Overview of net spin moments per atom for crystals that contain silicon

For 11 crystals that contain silicon, the table lists net spin moments per atom. These are calculated values, obtained with PBE in GPAW. Bear in mind that the structures were relaxed with a different method, PBEsol, before these runs. I worked out the mean atomic mass from each formula, so it isn't a product of the calculations.

| crystal | structure | net moment per atom (μB) | mean atomic mass (u) |
|---|---|---|---|
| Fe6Si2GeSn3 | P-6m2 | 0.652 | 68.3 |
| Fe6Si3Ge2Sn | P3m1 | 0.534 | 56.9 |
| NiMoSi | half-Heusler | 0.483 | 60.9 |
| CsFe2SiAs | I4mm | 0.474 | 69.5 |
| La4Mn3FeSi4 | Pmm2 | 0.444 | 74.1 |
| Co3PtSiS2 | R-3m | 0.355 | 66.3 |
| ZnCrSi | C2 | 0.298 | 48.5 |
| PtRuSiGe | P4mm | 0.109 | 99.2 |
| FeRuSiP | Pm | 0.104 | 54.0 |
| NbCoNiSi2 | I-4m2 | 0.043 | 53.3 |
| CeFeSi | P4/nmm | 0.000 | 74.7 |

The mean atomic mass and the net spin moment per atom seem to vary quite independently of each other in these crystals. Although La4Mn3FeSi4 and CeFeSi share nearly the same mean atomic mass, 74.1 u against 74.7 u, the net spin moment per atom of La4Mn3FeSi4 is 0.444 μB and that of CeFeSi is 0.000 μB, a clear difference.